## Summary of computed maximum shift of a host atom and defect formation energy for point defects in crystals that contain germanium

We calculated the maximum shift of a host atom and defect formation energy of 16 point defects in crystals that contain germanium with SevenNet-l3i5 as implemented in SevenNet, and the values are collected in the table.

```
crystal    crystal structure                                                      defect  max. shift of a host atom (Å)  defect formation energy (eV)
SiGe             zinc blende                         Ge-on-Si antisite, cell of 32 atoms                          0.054                          -0.1
SiGe4Sn3                P3m1                         Sn-on-Si antisite, cell of 32 atoms                          0.278                          -0.1
SiGe3                   R-3m                         Ge-on-Si antisite, cell of 32 atoms                          0.048                          -0.1
Si3Ge5                  P3m1           Ge-on-Si antisite (site 1 of 3), cell of 32 atoms                          0.057                           0.0
Hf3GeO8                P-43m                            F interstitial, cell of 25 atoms                          0.236                           0.7
Si3Ge7                   R3m                  Ge vacancy (site 5 of 7), cell of 29 atoms                          0.462                           1.4
Ge5C                    C2/m                  Ge vacancy (site 2 of 5), cell of 23 atoms                          0.332                           1.5
HfTiSiGe                  Pm  Ge vacancy (next to 3 Hf, 2 Si and 4 Ti), cell of 31 atoms                          0.200                           1.9
SiGe2SnO8               C2/m                            O interstitial, cell of 37 atoms                          0.911                           2.1
LiGe2N3               Cmc2_1                   N vacancy (3-fold site), cell of 35 atoms                          0.199                           2.2
HfGeO4                I4_1/a                            O interstitial, cell of 25 atoms                          0.608                           2.3
Ge                   diamond                           Ge interstitial, cell of 33 atoms                          0.165                           2.6
Si5Ge7N16                 P1                 N vacancy (site 14 of 16), cell of 27 atoms                          0.294                           2.8
TiGeSb                P4/nmm                           Ge interstitial, cell of 25 atoms                          0.478                           2.9
Li4GeO4                 Cmcm                  Li vacancy (site 1 of 2), cell of 35 atoms                          1.184                           3.7
Ge2SiN4                   Cc                           Ge interstitial, cell of 29 atoms                          1.161                           8.2
```

With 1.184 Å, the Li vacancy in Li4GeO4 showed the largest maximum shift of a host atom of all entries. At the other end, the maximum shift of a host atom of the Ge-on-Si antisite in SiGe3 was 0.048 Å. When the crystals were compared pairwise, the one with the larger maximum shift of a host atom usually also had the higher defect formation energy. An exception was the Ge vacancy in Si3Ge7, whose maximum shift of a host atom of 0.462 Å exceeded the 0.165 Å of the Ge interstitial in Ge, while its defect formation energy of 1.4 eV was lower than the 2.6 eV of the Ge interstitial in Ge. The O interstitial in SiGe2SnO8 and the N vacancy in Si5Ge7N16 also ran counter to the tendency, in that the O interstitial in SiGe2SnO8 had a larger maximum shift of a host atom than the N vacancy in Si5Ge7N16 (0.911 Å and 0.294 Å, respectively) but a defect formation energy that was lower (2.1 eV compared with 2.8 eV). With 1.184 Å and 1.161 Å, the Li vacancy in Li4GeO4 and the Ge interstitial in Ge2SiN4 hardly differed in maximum shift of a host atom. Their defect formation energy, however, was 3.7 eV and 8.2 eV. A mean maximum shift of a host atom of 0.735 Å was found for the 4 crystals that contain oxygen, against 0.311 Å for the others. Defect energies were calculated for neutral defects, with atoms exchanged with the pure elements.